Here you will find 7 crystals that contain selenium with their Young's modulus and isotopically pure lattice thermal conductivity at 300 K, each value calculated using PET-MAD-S 1.6 as implemented in UPET.

| crystal | Young's modulus (GPa) | lattice thermal conductivity at 300 K, single isotopes (W/(m K)) |
|---|---|---|
| MgSe (wurtzite) | 46.0 | 25.53 |
| ZnSe (zinc blende) | 76.9 | 23.32 |
| Cd2SeS (P-4m2) | 41.1 | 9.65 |
| Sr3SeS2 (P-3m1) | 80.6 | 6.56 |
| Zn3CdTe2Se2 (P3m1) | 55.4 | 5.20 |
| Cd4Te2SeS (P3m1) | 39.9 | 3.13 |
| Zn3Hg3Se2S4 (P3m1) | 53.9 | 1.29 |

At 80.6 GPa, Sr3SeS2 tops the table in Young's modulus, while Cd4Te2SeS sits at the bottom with 39.9 GPa. In this table the Young's modulus and the isotopically pure lattice thermal conductivity at 300 K show no clear relation to each other.